# Calculated mean nearest-neighbour distance and surface energy of films that contain gallium

The table lists the calculated mean nearest-neighbour distance and surface energy of 10 films that contain gallium, obtained at the MACE-MPA-0+D3(BJ) level with MACE.

| crystal | crystal structure | film | mean nearest-neighbour distance (Å) | surface energy (J/m²) |
|---|---|---|---|---|
| GaAs(110) | zinc blende | 18.3 Å | 2.448 | 0.828 |
| Ga2O3(10-11) | R-3c | 8.4 Å | 1.857 | 1.574 |
| LiGaS2(100) | Pmn2_1 | 5.7 Å | 2.224 | 0.592 |
| Al4GaSb5(11-20) | R3m | 4.3 Å | 2.642 | 0.645 |
| GaInN2(11-20) | R3m | 6.8 Å | 1.952 | 1.530 |
| GaAlN2(11-20) | P3m1 | 9.5 Å | 1.870 | 2.224 |
| ScGaN2(11-20) | P3m1 | 10.2 Å | 1.945 | 1.609 |
| Ga4CdSb4S(11-20) | R3m | 6.4 Å | 2.551 | 0.613 |
| Al2Ga2SiO8(001) | C2/m | 7.5 Å | 1.804 | 1.581 |
| Al2GaSb3(11-20) | P3m1 | 4.4 Å | 2.639 | 0.636 |

- Among these crystals, Al4GaSb5(11-20) had the largest mean nearest-neighbour distance, at 2.642 Å, and Al2Ga2SiO8(001) the smallest, at 1.804 Å.
- The mean nearest-neighbour distance and the surface energy tended to move in opposite directions in this table.
- One exception was Al4GaSb5(11-20) compared with LiGaS2(100). Its mean nearest-neighbour distance was larger, at 2.642 Å versus 2.224 Å, but its surface energy, at 0.645 J/m², was higher than the 0.592 J/m² of LiGaS2(100).